## Fermi velocity and lattice parameter a across crystals with the Heusler structure

This page collects 12 crystals with the Heusler structure together with their Fermi velocity and lattice parameter a, which we calculated with PBEsol using ABINIT. The mean atomic mass is included for reference and is fixed by the formula, not by any calculation.

| crystal | mean Fermi velocity (×10⁵ m/s) | a (Å) | mean atomic mass (u) |
|---|---|---|---|
| TaInRu2 | 2.780 | 6.3019 | 124.5 |
| MnCo2Sb | 3.613 | 5.9344 | 73.6 |
| VBeFe2 | 2.367 | 5.4326 | 42.9 |
| Li2MgIn | 10.025 | 6.6386 | 38.3 |
| MgInAg2 | 14.120 | 6.6434 | 88.7 |
| TaW2Mo | 7.860 | 6.3494 | 161.1 |
| MgInNi2 | 5.860 | 6.1030 | 64.1 |
| AlCo2Ru | 3.030 | 5.7807 | 61.5 |
| AlRu2W | 2.561 | 6.0709 | 103.2 |
| AlRuMo2 | 3.396 | 6.1699 | 80.0 |
| CuAg2Sn | 11.912 | 6.4814 | 99.5 |
| TaWMo2 | 7.386 | 6.3352 | 139.2 |

As a rule of thumb for this table, a larger lattice parameter a goes along with a higher Fermi velocity, though not in every case. The tendency does not hold for TaInRu2 and MnCo2Sb. Although the lattice parameter a of TaInRu2 is larger (6.3019 Å against 5.9344 Å), its Fermi velocity is lower than that of MnCo2Sb (2.780 ×10⁵ m/s against 3.613 ×10⁵ m/s). Likewise, AlRu2W has a larger lattice parameter a than AlCo2Ru, with 6.0709 Å against 5.7807 Å, and still its Fermi velocity of 2.561 ×10⁵ m/s is lower than the 3.030 ×10⁵ m/s found for AlCo2Ru.